### Crystals of space group P-4m2 and their calculated volume per atom and band gap

For 12 crystals of space group P-4m2, the volume per atom and band gap given below were obtained from PBE calculations performed with VASP 6.6.1.

| crystal | volume per atom (Å³) | band gap (eV) |
|---|---|---|
| CuGe3Sb2I | 40.8 | 0.09 |
| Zr3SiO8 | 11.0 | 1.62 |
| Ca2Ge3N | 29.8 | 0.00 |
| Al3InN4 | 11.8 | 1.94 |
| Zr2BN3 | 10.6 | 0.00 |
| Be3CdSe4 | 20.1 | 2.21 |
| ZnCd3Te4 | 34.5 | 0.64 |
| Be3CdS4 | 17.0 | 2.87 |
| CdPb3Te2 | 32.8 | 0.00 |
| Ge3N | 17.9 | 0.00 |
| B | 9.4 | 0.00 |
| Be3CdTe4 | 25.8 | 1.79 |

No clear relation between the band gap and the volume per atom is apparent in these data.